## Selected point defects in crystals that contain gallium: calculated maximum gap near the Fermi level and change in volume per atom

The 11 point defects in crystals that contain gallium below are listed with their maximum gap near the Fermi level and change in volume per atom, computed by PBEsol+D3(BJ) in GPAW.

| crystal | crystal structure | defect | max. gap near the Fermi level (eV) | change in volume (%) |
|---|---|---|---|---|
| NaGaH4 | Cmcm | Mg-doped, cell of 36 atoms | 3.2 | −2.246 |
| Al5GaN6 | R3 | 16.7% C | 2.8 | 2.835 |
| GaAlP2 | P3m1 | Si-doped, cell of 36 atoms | 1.2 | 0.549 |
| AlGa2AsP2 | P3m1 | Mg-doped, cell of 24 atoms | 1.1 | 0.947 |
| Al2Ga3InP6 | Pmm2 | 16.7% S | 1.1 | −0.010 |
| Al2Ga4As3P3 | P3m1 | Ge-doped, cell of 36 atoms | 0.8 | 0.631 |
| Al5GaAs3P3 | P3m1 | S-doped, cell of 36 atoms | 0.8 | −0.290 |
| GaP | zinc blende | 12.5% Se | 0.8 | 2.300 |
| GaInP2 | P3m1 | 25% Cd | 0.8 | −0.749 |
| Ga2AsP | R3m | 12.5% Si | 0.5 | −0.877 |
| AlGaIn2P4 | Pm | 25% Si | 0.3 | 2.275 |

Of the crystals listed, Al5GaN6 with 16.7% C has the largest change in volume per atom (2.835 %) and Mg-doped NaGaH4 the smallest (−2.246 %). No trend linking maximum gap near the Fermi level to change in volume per atom is evident in the data.